## Calculated density of states near the Fermi level, degree of spin polarisation near the Fermi level, net spin moment per atom and formation energy for crystals that contain copper

For 13 crystals that contain copper, the table gives the density of states near the Fermi level, degree of spin polarisation near the Fermi level, net spin moment per atom and formation energy. These values come from calculations with PBEsol, carried out in VASP 6.6.1.

| crystal | structure | DOS within 0.2 eV of the Fermi level (states/eV per atom) | degree of spin polarisation (%) | net moment per atom (μB) | formation energy (eV/atom) |
|---|---|---|---|---|---|
| Ba2CoCu2Se2O2 | I4/mmm | 0.452 | 58 | 0.231 | −1.33 |
| La2CoCuSb4 | P-4m2 | 0.692 | 31 | 0.099 | −0.69 |
| KVCu3S4 | P-43m | 0.462 | 100 | 0.111 | −0.59 |
| RbAlCuN2 | P-4m2 | 0.522 | 26 | 0.121 | −0.21 |
| Fe2Ni2CuPt3 | Pmmm | 0.888 | 57 | 1.055 | −0.12 |
| Al5Cu2IrRu | Pmm2 | 0.662 | 19 | 0.069 | −0.03 |
| CoCu5Pt | Cm | 0.717 | 54 | 0.234 | 0.03 |
| Co2Ni2Cu | R-3m | 1.102 | 70 | 0.873 | 0.05 |
| Co2Cu4Pt | R3m | 0.783 | 58 | 0.498 | 0.09 |
| CoNiCu2 | Pmmm | 1.198 | 67 | 0.510 | 0.13 |
| Co2Cu | P2/m | 1.128 | 71 | 1.075 | 0.14 |
| NbCo3Cu3Ru | P-4m2 | 0.970 | 40 | 0.448 | 0.17 |
| CuRu3 | Cu3Au type | 1.503 | 10 | 0.354 | 0.39 |

On the whole, crystals with a higher density of states near the Fermi level also have a larger net spin moment per atom, though the pattern is not without exceptions. The tendency does not always hold. For CuRu3 the density of states near the Fermi level is 1.503 states/eV per atom, for Fe2Ni2CuPt3 it is 0.888 states/eV per atom. The net spin moment per atom of CuRu3 is 0.354 μB, which is smaller than the 1.055 μB of Fe2Ni2CuPt3. The 3 crystals that contain nickel have a mean net spin moment per atom of 0.813 μB, the others one of 0.324 μB. No crystal in the table exceeds Co2Cu in net spin moment per atom, which reaches 1.075 μB there, and none falls below Al5Cu2IrRu, at 0.069 μB.